For 7 crystals that contain niobium, the table gives the densities of states near the Fermi level. These are calculated values, obtained with PBE in GPAW 26.7.0. The atomic positions and cell shapes come from an earlier relaxation with PBEsol. The mean atomic mass is fixed by the composition, so it is given here without any calculation.

| crystal | DOS within 0.2 eV of the Fermi level (states/eV per atom) | mean atomic mass (u) |
|---|---|---|
| Nb3Rh (Pm-3n) | 0.78 | 95.41 |
| NbAl (I4_1/amd) | 0.54 | 59.94 |
| NbCrSi (P-62m) | 0.53 | 57.66 |
| Nb3Al5 (Pmmm) | 0.52 | 51.70 |
| TiNbAl3IrRu4 (Amm2) | 0.39 | 81.82 |
| Nb2MoN3 (P-6m2) | 0.38 | 53.96 |
| YNbB4 (Pmmm) | 0.13 | 37.51 |

On the whole, the density of states near the Fermi level is higher where the mean atomic mass is higher, although this is a tendency and not a strict rule. TiNbAl3IrRu4 and NbCrSi go against the tendency. Although the mean atomic mass of TiNbAl3IrRu4 is higher (81.82 u versus 57.66 u), its density of states near the Fermi level is lower than that of NbCrSi (0.39 states/eV per atom versus 0.53 states/eV per atom).